For this table we took 7 crystals that contain selenium and ran AM05 calculations in SIESTA to get their density of states near the Fermi level and Fermi velocity. We did not relax the structures in these runs. That had been done beforehand with PBEsol. The mean atomic mass was simply worked out from each formula and was not part of the calculated results.

```
crystal,DOS within 0.2 eV of the Fermi level (states/eV per atom),mean atomic mass (u),mean Fermi velocity (×10⁵ m/s)
MnSe (NiAs type),0.73,66.95,3.454
CoSe (NiAs type),0.95,68.95,3.172
CuPtSeO (R3m),0.62,88.40,4.002
Ni2TeSe (P-6m2),0.65,80.99,4.237
NiSe (NiAs type),0.65,68.83,4.026
Fe2TeSe (P-6m2),1.24,79.57,1.978
Zn2TeSe (P-6m2),0.20,84.33,5.371
```

Crystals whose density of states near the Fermi level was higher usually had a Fermi velocity that was lower, with some exceptions. Ni2TeSe and CuPtSeO were among the cases that broke the trend. With 0.65 states/eV per atom, Ni2TeSe had a density of states near the Fermi level that was higher than the 0.62 states/eV per atom of CuPtSeO, and still its Fermi velocity of 4.237 ×10⁵ m/s was higher than the 4.002 ×10⁵ m/s of CuPtSeO. The highest Fermi velocity in the table belonged to Zn2TeSe (5.371 ×10⁵ m/s), and the lowest Fermi velocity belonged to Fe2TeSe (1.978 ×10⁵ m/s).